For each of 17 crystals of space group P6_3/mmc, we calculated the Poisson's ratio, transverse speed of sound, elastic constant C11 and elastic constant C33 with MACE-MPA-0, using MACE.

| crystal | Poisson's ratio | transverse speed of sound (km/s) | C11 (GPa) | C33 (GPa) |
|---|---|---|---|---|
| Ta3VC2 | 0.3585 | 2.5 | 398.9 | 383 |
| Ti4Al3C6 | 0.2447 | 5.8 | 435.5 | 365 |
| NbNi3 | 0.3140 | 3.3 | 366.4 | 356 |
| Mn2W | 0.3245 | 2.6 | 344.3 | 355 |
| Zr4AlC3 | 0.2271 | 4.6 | 361.2 | 344 |
| W2GeC | 0.3387 | 2.4 | 330.1 | 323 |
| Nb2SbC | 0.3233 | 3.1 | 276.2 | 320 |
| Nb2BAs | 0.2765 | 3.7 | 315.3 | 319 |
| Zn2AlInO5 | 0.3502 | 3.1 | 219.3 | 269 |
| Zn4Ga2O7 | 0.3592 | 2.9 | 206.6 | 252 |
| Nb2SiAs | 0.2802 | 3.4 | 215.0 | 235 |
| ThPt3 | 0.3589 | 1.8 | 285.1 | 223 |
| Cr2AlGe | 0.3462 | 2.2 | 109.6 | 214 |
| ScInO3 | 0.3261 | 3.3 | 229.2 | 213 |
| LaZnPt2 | 0.3556 | 1.8 | 199.6 | 182 |
| LuAl3 | 0.3178 | 2.3 | 92.4 | 145 |
| LiGaC | 0.3716 | 2.4 | 216.8 | 65 |

There is a general trend for the Poisson's ratio to fall as the transverse speed of sound rises, although it does not hold for every crystal. The rule does not hold for every pair. Although Zn2AlInO5 has the higher transverse speed of sound (3.1 km/s, compared with 2.3 km/s for LuAl3), its Poisson's ratio of 0.3502 is higher than the 0.3178 of LuAl3.